**Survey of outward shift of the neighbours and maximum shift of a host atom in calcium vacancies**

For 7 calcium vacancies, the outward shift of the neighbours and maximum shift of a host atom were calculated with r2SCAN+rVV10 in the unnamed code. The results follow.

```
crystal	crystal structure	defect	mean outward shift of neighbours (Å)	max. shift of a host atom (Å)
CaCl2O4	–	Ca vacancy, sheet, cell of 27 atoms	0.40	0.4
Ca3SnO	Pm-3m	Ca vacancy, cell of 34 atoms	0.17	0.2
CaSO4	Cmcm	Ca vacancy, cell of 47 atoms	0.07	0.1
CaC2	I4/mmm	Ca vacancy, cell of 47 atoms	0.04	0.1
SrCaCu2P2	P-3m1	Ca vacancy, cell of 23 atoms	-0.03	0.1
CaCuP	P6_3/mmc	Ca vacancy, cell of 23 atoms	-0.02	0.1
CaNi3O4	Pm-3n	Ca vacancy, cell of 31 atoms	0.01	0.1
```

At the two ends of the range in outward shift of the neighbours stand the Ca vacancy in CaCl2O4, with 0.40 Å, and the Ca vacancy in SrCaCu2P2, with -0.03 Å. The outward shift of the neighbours and the maximum shift of a host atom broadly increase together across the table. Averaged over the 4 crystals that contain oxygen, the outward shift of the neighbours is 0.16 Å. The remaining crystals average 0.00 Å.